Listed here are 15 films with (0001) faces with their electron affinity and ionisation energy. The values come from calculations with HSEsol, run in VASP. Relaxed structures served as input, obtained beforehand with PBE.

```
crystal,crystal structure,film,electron affinity (eV),ionisation energy (eV)
Cu6Ag2SO3(0001),–,"12 Å, S at the surface",4.1,6.3
MgCdSn2O6(0001),–,"10 Å, Cd at the surface",3.3,6.9
SiO2(0001),P3_121,7.3 Å,4.5,9.7
Te(0001),P3_121,11.9 Å,5.5,5.8
TlMo3Te3(0001),P6_3/m,9.2 Å,4.4,4.9
Ge(0001),P6_3/mmc,"13.4 Å, H-capped",4.0,4.7
Rh2S3(0001),R-3c,7.9 Å,4.9,5.7
Cu3AgO2(0001),–,"12 Å, O at the surface",4.3,6.3
Sn3N4(0001),P6_3/m,6.9 Å,5.5,6.6
Cu6Ag2SeO3(0001),–,"12 Å, Se at the surface",3.9,6.0
MgSnO3(0001),–,"10 Å, Mg at the surface",2.9,7.4
Ge4H(0001),–,"13 Å, H-capped, H at the surface",4.1,4.7
Al2O3(0001),R-3c,4.4 Å,1.9,6.8
GeO2(0001),P3_121,9.6 Å,4.6,9.7
Si3N4(0001),P6_3/m,4.4 Å,4.3,6.7
```

The electron affinity gives little guide to the ionisation energy here.